### Mean nearest-neighbour distance, maximum zone-centre phonon frequency without LO shift and minimum optical phonon frequency of crystals that contain potassium from calculation

Listed below are 11 crystals that contain potassium with their mean nearest-neighbour distance, maximum zone-centre phonon frequency without LO shift and minimum optical phonon frequency, all calculated with r2SCAN in the unnamed plane-wave code.

| crystal | structure | mean nearest-neighbour distance (Å) | max. phonon at Γ, no LO shift (cm⁻¹) | min. optical phonon at Γ (cm⁻¹) |
|---|---|---|---|---|
| KCdCO3F | P-6m2 | 1.76 | 1469.82 | −216.5 |
| KCaCO3F | P-6m2 | 1.77 | 1474.81 | 122.0 |
| K2GeF6 | P-3m1 | 2.03 | 611.49 | 86.1 |
| KLaTiO4 | P4/nmm | 2.12 | 880.65 | 61.4 |
| K2IrF6 | P-3m1 | 2.13 | 608.81 | 52.6 |
| K2MgH4 | I4/mmm | 2.23 | 1185.80 | 114.0 |
| RbK2Mn2F7 | I4/mmm | 2.25 | 405.46 | 61.7 |
| K2Na3F5 | I4/mmm | 2.31 | 371.96 | 57.4 |
| KLaHf2S6 | P4/mmm | 2.66 | 446.45 | −94.5 |
| KIn2Cl3 | Immm | 3.14 | 143.33 | −80.1 |
| K5AgTe3 | P-62m | 3.16 | 141.79 | 17.4 |

Across the table, maximum zone-centre phonon frequency without LO shift mostly falls as mean nearest-neighbour distance increases, so a larger mean nearest-neighbour distance tends to mean a lower maximum zone-centre phonon frequency without LO shift. For K2MgH4 (mean nearest-neighbour distance 2.23 Å, maximum zone-centre phonon frequency without LO shift 1185.80 cm⁻¹) and K2GeF6 (mean nearest-neighbour distance 2.03 Å, maximum zone-centre phonon frequency without LO shift 611.49 cm⁻¹), the tendency fails: the larger mean nearest-neighbour distance belongs to K2MgH4, yet its maximum zone-centre phonon frequency without LO shift is higher. K2MgH4 and RbK2Mn2F7 have nearly the same mean nearest-neighbour distance (2.23 Å and 2.25 Å) but clearly different maximum zone-centre phonon frequency without LO shift: 1185.80 cm⁻¹ against 405.46 cm⁻¹.

Sign convention: a negative value in the phonon frequency column marks an imaginary mode, and such a mode means the structure is unstable in this form.